Listed below are 17 crystals of space group Immm that contain oxygen with their Poisson's ratio and formation energy, all calculated with PBEsol in the unnamed code.

| crystal | Poisson's ratio | formation energy (eV/atom) |
|---|---|---|
| TiIr2WO8 | 0.367 | −1.714 |
| Y2TaAs3O | 0.335 | −1.293 |
| IrRu3O8 | 0.343 | −1.065 |
| Ti2SiGeO8 | 0.266 | −2.660 |
| IrW3O8 | 0.338 | −1.670 |
| W3SnO8 | 0.327 | −1.800 |
| La2TaN3O | 0.285 | −1.862 |
| Ir3RuO8 | 0.341 | −0.950 |
| WSn3O8 | 0.285 | −1.738 |
| WSi3O8 | 0.250 | −2.380 |
| Si3SnO8 | 0.256 | −2.404 |
| Y2TaP3O | 0.321 | −1.409 |
| SrCd2O3 | 0.338 | −1.586 |
| Sr2CuO3 | 0.266 | −2.165 |
| Hf3TiO8 | 0.299 | −3.391 |
| Ti2GeSnO8 | 0.289 | −2.410 |
| Ru3WO8 | 0.349 | −1.378 |

At −0.950 eV/atom, the formation energy of Ir3RuO8 is the highest listed. Hf3TiO8 sits at the other end with −3.391 eV/atom. As a rule, though not always, the entries with a higher Poisson's ratio also show a higher formation energy. Consider TiIr2WO8 and Y2TaAs3O. Although the Poisson's ratio of TiIr2WO8 is higher (0.367 against 0.335), its formation energy is lower: −1.714 eV/atom against −1.293 eV/atom. Also against the trend: Hf3TiO8 has a higher Poisson's ratio than Sr2CuO3 (0.299 vs. 0.266) but a lower formation energy (−3.391 eV/atom vs. −2.165 eV/atom).